# Calculated maximum shift of a host atom and defect formation energy of point defects in crystals that contain germanium

We calculated the maximum shift of a host atom and defect formation energy of 17 point defects in crystals that contain germanium with MACE-MPA-0 as implemented in MACE, and the values are collected in the table.

| crystal | crystal structure | defect | max. shift of a host atom (Å) | defect formation energy (eV) |
|---|---|---|---|---|
| Hf3GeO8 | P-4m2 | Hf vacancy (site 2 of 2), cell of 23 atoms | 1.17 | 16.219 |
| GeC | P3m1 | Ge vacancy (site 3 of 5), cell of 29 atoms | 0.29 | 5.337 |
| Si5GeN8 | R-3m | N vacancy (next to 4 Si), cell of 27 atoms | 0.07 | 5.287 |
| GeSnO4 | Pnc2 | O vacancy (next to 2 Ge and 1 Sn), cell of 23 atoms | 0.28 | 3.952 |
| SrTiGeO5 | P2_1/c | O vacancy (site 3 of 5), cell of 31 atoms | 0.32 | 3.843 |
| NbMoGe4 | Pmc2_1 | Nb interstitial, cell of 25 atoms | 0.41 | 3.468 |
| Si5Ge2 | Imm2 | Si interstitial, cell of 29 atoms | 1.30 | 3.074 |
| SiGe | R3m | Si interstitial, +0.5% biaxial strain in the (0001) plane, cell of 33 atoms | 0.08 | 2.761 |
| Si11Ge | Cm | Si vacancy (site 9 of 11), cell of 35 atoms | 0.26 | 2.747 |
| Si3Ge | P2_1/m | Si interstitial, cell of 33 atoms | 0.07 | 2.665 |
| Si5Ge6Sn | Pm | Ge interstitial, cell of 25 atoms | 0.22 | 2.534 |
| MnAlGe | P4/nmm | Ge vacancy, cell of 23 atoms | 0.16 | 2.217 |
| SiGe3 | C2/m | Si vacancy, +1% biaxial strain in the (11-20) plane, cell of 31 atoms | 0.41 | 1.940 |
| NiPtSiGe | Pm | Ge vacancy (8-fold site), cell of 31 atoms | 0.17 | 1.068 |
| In6PtGe2O9 | Fm-3m | Ge-on-In antisite, cell of 36 atoms | 0.36 | 0.744 |
| ZrHfGe2O8 | I-4 | H interstitial, cell of 25 atoms | 0.18 | 0.143 |
| Ge4Te3S | Pm | Ge vacancy (site 3 of 4), cell of 31 atoms | 0.26 | 0.125 |

A comparison of the defect formation energy with the maximum shift of a host atom revealed no systematic connection for these crystals. The defects carried no charge, and the pure elements served as the reference for exchanged atoms in their energies.